## Mean nearest-neighbour distance and density of states near the Fermi level for a set of films that contain nickel

Consider 6 films that contain nickel. For each of them, mean nearest-neighbour distance and density of states near the Fermi level were calculated with revPBE, using SIESTA 5.4.2, and the results are collected in the table.

| crystal | crystal structure | film | mean nearest-neighbour distance (Å) | DOS within 0.2 eV of the Fermi level (states/eV per atom) |
|---|---|---|---|---|
| HfNi2Si2(100) | I4/mmm | 5.6 Å | 2.3645 | 0.769 |
| TiZn2Ni2Au(110) | P4mm | 8.4 Å | 2.5184 | 0.714 |
| AlNi(110) | CsCl type | 8.2 Å | 2.4735 | 0.524 |
| NiSi(001) | – | 11 Å, Ni at the surface | 2.2983 | 0.391 |
| Ni3PtSi4(001) | – | 11 Å, Pt at the surface | 2.3177 | 0.367 |
| Ni3PdSi4(001) | – | 11 Å, Pd at the surface | 2.3155 | 0.359 |

Reading down the column, TiZn2Ni2Au(110) has the largest mean nearest-neighbour distance, 2.5184 Å, and NiSi(001) the smallest, 2.2983 Å. As a rule, though not without exceptions, a larger mean nearest-neighbour distance goes together with a higher density of states near the Fermi level in this table. Against the tendency, TiZn2Ni2Au(110) combines a larger mean nearest-neighbour distance than HfNi2Si2(100) (2.5184 Å against 2.3645 Å) with a density of states near the Fermi level that is lower (0.714 states/eV per atom against 0.769 states/eV per atom).